This table holds calculated densities for 14 crystals of space group P2/m. The method was r2SCAN+D3(BJ), and the program was GPAW 26.7.0. Mean atomic mass is a property of the formula, not an output of the calculations.

| crystal | density (g/cm³) | mean atomic mass (u) |
|---|---|---|
| Ca4Li5Al3 | 1.631 | 23 |
| GeSn3Se8 | 5.787 | 88 |
| TaPtS4 | 7.037 | 84 |
| HfSnTe4 | 6.952 | 135 |
| HfSnTe2S2 | 6.114 | 103 |
| TaReW2S8 | 7.556 | 83 |
| NbAlAs2I2 | 5.448 | 87 |
| Hf3NbS8 | 5.701 | 74 |
| NbAlAs2Cl2 | 4.558 | 57 |
| TaPtTe4 | 8.992 | 148 |
| Hf2TeSeS2 | 6.778 | 105 |
| ZrTiTe4 | 6.290 | 108 |
| NbAlAs2Br2 | 5.135 | 72 |
| ZrSnS4 | 4.085 | 56 |

In most cases, where the mean atomic mass is higher, the density is higher. HfSnTe2S2 goes against this. Its mean atomic mass is higher than that of TaReW2S8 (103 u against 83 u). Yet its density is lower (6.114 g/cm³ against 7.556 g/cm³). Density equals mean atomic mass divided by volume per atom. HfSnTe2S2 has heavier atoms than TaReW2S8. But they take more room, 27.91 Å³ per atom against 18.15 Å³. So HfSnTe2S2 is less dense. NbAlAs2Cl2 4.558 g/cm³, NbAlAs2Br2 5.135 g/cm³, NbAlAs2I2 5.448 g/cm³. Here one element moves down its group, and the density rises each time. Group 1: the 3 crystals that contain tantalum, mean density 7.862 g/cm³. Group 2: all others, mean density 5.316 g/cm³.